**Calculated Drude plasma energy and density of states near the Fermi level of elemental crystals**

For this screening we calculated the Drude plasma energy and density of states near the Fermi level of 6 elemental crystals using PW91 as implemented in FLEUR MaX-R8.1, and the results are collected in the table. The geometries used here come from an earlier relaxation with PBEsol.

<table>
<tr><th>crystal</th><th>structure</th><th>Drude plasma energy (eV)</th><th>DOS within 0.2 eV of the Fermi level (states/eV per atom)</th></tr>
<tr><td>Sr</td><td>bcc</td><td>2.58</td><td>1.1</td></tr>
<tr><td>Pd</td><td>fcc</td><td>7.42</td><td>2.1</td></tr>
<tr><td>Mg</td><td>hcp</td><td>7.75</td><td>0.4</td></tr>
<tr><td>Pt</td><td>fcc</td><td>8.87</td><td>1.8</td></tr>
<tr><td>Au</td><td>fcc</td><td>8.99</td><td>0.3</td></tr>
<tr><td>Ag</td><td>fcc</td><td>9.26</td><td>0.3</td></tr>
</table>

- Sorting the table by Drude plasma energy shows that the density of states near the Fermi level mostly goes the other way, so a higher Drude plasma energy tends to go with a lower density of states near the Fermi level.
- An exception to this trend shows up with Pd and Sr. Although Pd has the higher Drude plasma energy of the two (7.42 eV against 2.58 eV), its density of states near the Fermi level is higher, at 2.1 states/eV per atom against 1.1 states/eV per atom.
- The Drude plasma energy hardly separates Pt from Au (8.87 eV against 8.99 eV), while the density of states near the Fermi level does, at 1.8 states/eV per atom and 0.3 states/eV per atom.